The table below lists the band gap, mean nearest-neighbour distance and density of 13 crystals of space group Cm, all calculated with LDA in VASP.

| crystal | band gap (eV) | mean nearest-neighbour distance (Å) | density (g/cm³) |
|---|---|---|---|
| Bi2Sb2Te2Se3S | 0.371 | 2.828 | 7.1 |
| Pt5Mo | 0.000 | 2.706 | 19.9 |
| Mg2ZnHg3Te6 | 0.357 | 2.700 | 6.4 |
| Al3CuAg | 0.000 | 2.614 | 5.7 |
| Ni3Sn2Sb2 | 0.000 | 2.545 | 9.0 |
| AlGa6InAs6P2 | 0.582 | 2.402 | 5.0 |
| Zn5CdTeSe3S2 | 0.626 | 2.383 | 5.4 |
| La3ScO6 | 3.493 | 2.208 | 6.3 |
| SnGeSiC | 0.000 | 2.119 | 5.4 |
| ZrWN | 0.000 | 2.107 | 12.0 |
| HfWN | 0.000 | 2.102 | 16.0 |
| TiWN | 0.000 | 2.053 | 11.7 |
| HfGeSn2N4 | 1.123 | 1.962 | 7.7 |

There is no obvious pattern linking the density to the mean nearest-neighbour distance in this set. Bi2Sb2Te2Se3S has the largest mean nearest-neighbour distance in the table, 2.828 Å, and HfGeSn2N4 the smallest mean nearest-neighbour distance, 1.962 Å. The mean nearest-neighbour distance goes up at some steps and down at others in TiWN 2.053 Å, ZrWN 2.107 Å, HfWN 2.102 Å, where one element descends its group.